This section reports the maximum atomic spin moments of 7 crystals of three elements. The values were calculated with VASP, using LDA+U. Prior to these calculations, the structures had been relaxed using rVV10. Mean atomic masses were derived from the formulas and are not outputs of the calculations.

| crystal | mean atomic mass (u) | max. spin moment of an atom (μB) |
|---|---|---|
| TiAlI6 (R3) | 104.53 | 0.76 |
| NiPS3 (C2/m) | 37.17 | 1.50 |
| CdNiCl4 (C2/m) | 52.15 | 1.68 |
| Hf3VS8 (P-3m1) | 70.24 | 1.77 |
| TiCrI6 (R3) | 107.66 | 3.53 |
| TiFeI6 (R3) | 108.14 | 3.64 |
| FeClO (Pmmn) | 35.76 | 4.21 |

The smallest maximum atomic spin moment was calculated for TiAlI6, 0.76 μB, whereas FeClO reaches the largest maximum atomic spin moment in the set, 4.21 μB. For the crystals listed here, the maximum atomic spin moment and the mean atomic mass appear to be unrelated.